The table lists 12 molybdenum vacancies. For each, it gives the outward shift of the neighbours, defect formation energy and maximum shift of a host atom. The values were calculated with MACE-MPA-0 in MACE.

| crystal | crystal structure | defect | mean outward shift of neighbours (Å) | defect formation energy (eV) | max. shift of a host atom (Å) |
|---|---|---|---|---|---|
| Mo4Se7S | – | Mo vacancy (next to 6 Se), sheet, cell of 35 atoms | −0.149 | 3.79 | 0.157 |
| TaWMo3P5 | P3m1 | Mo vacancy (site 1 of 3), cell of 29 atoms | −0.066 | 1.81 | 0.071 |
| MoSi2 | P6_222 | Mo vacancy, cell of 26 atoms | −0.047 | 1.45 | 0.122 |
| WMo3N4 | P-3m1 | Mo vacancy (site 2 of 2), cell of 31 atoms | 0.004 | 0.65 | 0.102 |
| NbMoGe4 | Pmc2_1 | Mo vacancy, cell of 23 atoms | −0.029 | 1.56 | 0.147 |
| Mo3Te2Se3S | – | Mo vacancy (next to 2 S, 2 Se and 2 Te), sheet, cell of 26 atoms | −0.154 | 3.20 | 0.330 |
| WMo | CsCl type | Mo vacancy, cell of 31 atoms | −0.024 | 3.58 | 0.028 |
| RuMo | WC type | Mo vacancy, +1.6% biaxial strain in the (0001) plane, cell of 35 atoms | −0.035 | 2.00 | 0.040 |
| TaMoN2 | P-3m1 | Mo vacancy, cell of 35 atoms | 0.065 | 0.38 | 0.322 |
| NbMoB4 | P6/mmm | Mo vacancy, cell of 23 atoms | −0.041 | 0.96 | 0.047 |
| Nb2Mo2CN3 | P3m1 | Mo vacancy (next to 6 N), cell of 31 atoms | 0.061 | 2.05 | 0.157 |
| Mo3Si5Ge | Fmm2 | Mo vacancy (next to 1 Ge and 9 Si), cell of 26 atoms | 0.001 | 3.12 | 0.034 |

Of all the crystals, the Mo vacancy in Mo3Te2Se3S reached the largest maximum shift of a host atom: 0.330 Å. The Mo vacancy in WMo had the smallest maximum shift of a host atom: 0.028 Å. Knowing the outward shift of the neighbours did not help to predict the maximum shift of a host atom here. The two were not clearly related. Neutral defects were used. Each energy counted atoms as exchanged with the pure elements.